Here we collect 8 crystals that contain titanium and their mean nearest-neighbour distance, formation energy and density. Every value was calculated with PBE+D3(BJ), using GPAW.

| crystal | mean nearest-neighbour distance (Å) | formation energy (eV/atom) | density (g/cm³) |
|---|---|---|---|
| TiHgCl2O2 (Pmm2) | 2.1789 | -1.6345 | 5.260 |
| ZrTiSe2S2 (Pm) | 2.4941 | -1.3822 | 4.735 |
| TiPbI3Cl3 (P3) | 2.5916 | -1.2595 | 4.538 |
| ZrTiI8 (C2) | 2.7182 | -1.1741 | 5.094 |
| ZrTiTe2Se2 (Pm) | 2.6484 | -1.0070 | 6.229 |
| TiIrBr6 (C2/c) | 2.5029 | -0.9603 | 5.644 |
| Zr3TiTe8 (P2/m) | 2.8336 | -0.8387 | 6.798 |
| ZrHf2TiTe8 (P2/m) | 2.8281 | -0.8032 | 7.638 |

Of all crystals in the table, ZrHf2TiTe8 has the highest density (7.638 g/cm³) and TiPbI3Cl3 the lowest density (4.538 g/cm³). There is a rough trend that the density is higher where the formation energy is higher.

TiPbI3Cl3 and TiHgCl2O2 do not follow this. The formation energy of TiPbI3Cl3 is higher (-1.2595 eV/atom versus -1.6345 eV/atom), but its density of 4.538 g/cm³ is lower than the 5.260 g/cm³ of TiHgCl2O2. Crystals that contain tellurium (3 of them) have a mean density of 6.888 g/cm³, compared with 5.054 g/cm³ for the others.

Keep in mind that these calculations say nothing about whether every crystal here can be made. Some are known only on paper.